Listed here are maximum atomic spin moment and distance to the site's neighbours for 12 point defects in crystals that contain nitrogen. They were obtained from calculations with VASP at the r2SCAN level.

| crystal | crystal structure | defect | max. spin moment of an atom (μB) | mean distance to neighbours (Å) |
|---|---|---|---|---|
| Mg3MoN4 | Pmn2_1 | Ag-doped, cell of 32 atoms | 0.241 | 2.2575 |
| AlGaB4N6 | Pm | Ge-doped, cell of 24 atoms | 0.108 | 1.8658 |
| SiN2 | Pa-3 | Sb-doped, cell of 24 atoms | 0.238 | 2.1454 |
| Si3Ge3N8 | R3 | Sb-doped, cell of 28 atoms | 0.213 | 2.0553 |
| AlN | zinc blende | Fe-doped, cell of 54 atoms | 3.857 | 1.9553 |
| Si2SnN4 | P2_1/m | B-doped, cell of 28 atoms | 0.264 | 1.6294 |
| GaN | wurtzite | Ca-doped, cell of 36 atoms | 0.152 | 2.2425 |
| SiGe5N8 | Pm | 20% In | 0.262 | 2.0561 |
| Si5SnN8 | Pm | Se-doped, cell of 28 atoms | 0.289 | 2.2968 |
| Si5GeN8 | I-4 | 10% In | 0.091 | 2.0909 |
| CuCSN | R3m | 12.5% Co | 1.779 | 1.8925 |
| Ge2SnN4 | Cc | 25% Fe | 3.569 | 1.9234 |

Within this set, the distance to the site's neighbours does not follow the maximum atomic spin moment in any evident way. For the 6 crystals in the table that contain silicon, the maximum atomic spin moment averages 0.226 μB. The remaining crystals average 1.618 μB.